This table gathers calculated values of distance to the site's neighbours and change in volume per atom for 12 point defects in crystals that contain germanium. The calculations used PET-OMat-S and were run in UPET 0.3.1.

| crystal | crystal structure | defect | mean distance to neighbours (Å) | change in volume (%) |
|---|---|---|---|---|
| VGe3 | Pm-3n | 4.17% Si | 2.920 | −0.65 |
| PdPtSiGe | Pmn2_1 | 12.5% Ga | 2.699 | −0.23 |
| Si3Ge3Sn2 | R3m | 8.33% Ga | 2.546 | −0.10 |
| Si7Ge3 | Imm2 | 2.86% As | 2.488 | 0.32 |
| SiGe4 | R-3m | Ga-doped, cell of 30 atoms | 2.461 | 0.01 |
| SiGeSn | P3m1 | 12.5% Ga | 2.456 | −2.08 |
| SiGe7 | P-43m | P-doped, cell of 64 atoms | 2.451 | −0.24 |
| CdGeP2 | I-42d | Zn-doped, cell of 32 atoms | 2.367 | 0.09 |
| MgTiGeO5 | Amm2 | Cu-doped, cell of 48 atoms | 2.190 | 0.49 |
| GeSnO4 | I-4m2 | In-doped, cell of 30 atoms | 2.139 | 0.98 |
| Si3GeO8 | C2/m | 12.5% N | 1.850 | 1.53 |
| Ge2N2O | Cmc2_1 | 16.7% H | 1.749 | 1.40 |

The change in volume per atom ranges from −2.08 % for SiGeSn with 12.5% Ga to 1.53 % for Si3GeO8 with 12.5% N. The change in volume per atom and the distance to the site's neighbours broadly move in opposite directions: where the change in volume per atom is larger, the distance to the site's neighbours is mostly smaller. For PdPtSiGe with 12.5% Ga and SiGeSn with 12.5% Ga the pattern is reversed: PdPtSiGe with 12.5% Ga leads in change in volume per atom (−0.23 % against −2.08 %), yet its distance to the site's neighbours is larger (2.699 Å against 2.456 Å). The mean change in volume per atom comes to 1.10 % across the 4 crystals that contain oxygen, and to −0.36 % across the others.